The shear modulus and bulk modulus shown in the table for 15 crystals of space group Cmmm are not measured but computed, using MACE-MPA-0 as implemented in MACE 0.3.16.

```
crystal	shear modulus (GPa)	bulk modulus (GPa)
NbW5	130.16	334.4
HfSiO4	129.78	230.3
CuGe3Te4	22.08	49.8
WMo2O9	90.65	153.4
Mg5ZnS6	46.75	72.4
NaSrTa2O6	82.67	160.2
ZrHfCo4Si4	100.94	189.1
HfSnO4	92.77	186.8
HfGeO4	104.27	194.7
NbTlO4	49.02	131.3
SrPd3Pt2	49.70	116.1
TaRu3O8	58.81	211.1
FeNiBi2	24.55	78.8
Fe9AuSn2	60.06	148.2
TaNb3O8	75.37	239.4
```

NbW5 stands out with a shear modulus of 130.16 GPa, the highest in the table, while the shear modulus of CuGe3Te4, at 22.08 GPa, is the lowest. Crystals with a higher bulk modulus tend to have a higher shear modulus as well, although this is a tendency rather than a strict rule.

A counterexample is provided by TaRu3O8, whose bulk modulus of 211.1 GPa is higher than the 153.4 GPa of WMo2O9, while its shear modulus (58.81 GPa) is nevertheless lower than the 90.65 GPa of WMo2O9. Among the crystals in the table, 4 contain hafnium. Their mean shear modulus is 106.94 GPa, whereas the mean for the others is 62.71 GPa.